Calculations with r2SCAN in VASP 6.6.1 gave mean nearest-neighbour distance, shear modulus and bulk modulus for 16 crystals of space group Pnma. The results are listed below. Unlike the other values, the mean atomic mass is fixed by the formula.

| crystal | mean nearest-neighbour distance (Å) | shear modulus (GPa) | bulk modulus (GPa) | mean atomic mass (u) |
|---|---|---|---|---|
| BaH2 | 2.6654 | 18.24 | 32 | 46.4 |
| TlAgS | 2.7220 | 10.78 | 34 | 114.8 |
| TlAgTe | 2.9975 | 11.72 | 39 | 146.6 |
| SrH2 | 2.4742 | 26.67 | 40 | 29.9 |
| CaH2 | 2.2897 | 35.33 | 49 | 14.0 |
| MgH2 | 1.9782 | 28.42 | 65 | 8.8 |
| CaF2 | 2.3175 | 36.37 | 88 | 26.0 |
| ZrSi | 2.6008 | 99.16 | 149 | 59.7 |
| TiSi | 2.4771 | 106.73 | 155 | 38.0 |
| SrZrO3 | 2.1867 | 89.72 | 160 | 45.4 |
| CoAs | 2.2809 | 90.88 | 171 | 66.9 |
| ZrMoSi | 2.6001 | 107.29 | 188 | 71.8 |
| ZrPtSi | 2.5793 | 108.94 | 197 | 104.8 |
| HfRuSi | 2.5497 | 99.00 | 208 | 102.5 |
| HfPtSi | 2.5538 | 111.46 | 209 | 133.9 |
| TaPtSi | 2.4716 | 81.59 | 240 | 134.7 |

Crystals with a higher bulk modulus mostly have a higher shear modulus as well. TaPtSi and TiSi break the trend. The bulk modulus is higher for TaPtSi (240 GPa) than for TiSi (155 GPa). The shear modulus is lower for TaPtSi (81.59 GPa) than for TiSi (106.73 GPa).